For 11 crystals of space group P-43m, we calculated the effective hole mass and estimated Vickers hardness with GFN1-xTB, using tblite. The results are collected in the table below.

```
crystal  hole mass (mₑ)  estimated Vickers hardness (GPa)
B4SbP3              0.2                              17.3
SiGe3C4             0.7                              17.5
InB3N4              1.1                              18.7
B4As3P              0.2                              19.6
B4AsP3              0.2                              20.1
Ge3C5               0.6                              21.5
B4P3N               0.3                              24.1
Si3C5               0.9                              26.0
B4PN3               0.6                              36.3
GeC7                0.5                              42.4
SiC7                0.6                              42.7
```

Of all entries, SiC7 shows the highest estimated Vickers hardness and B4SbP3 the lowest, at 42.7 GPa and 17.3 GPa respectively. No systematic connection between the estimated Vickers hardness and the effective hole mass is apparent in these results. For B4SbP3 and SiGe3C4, the estimated Vickers hardness is nearly the same, 17.3 GPa and 17.5 GPa, whereas the effective hole mass differs clearly, 0.2 mₑ compared with 0.7 mₑ.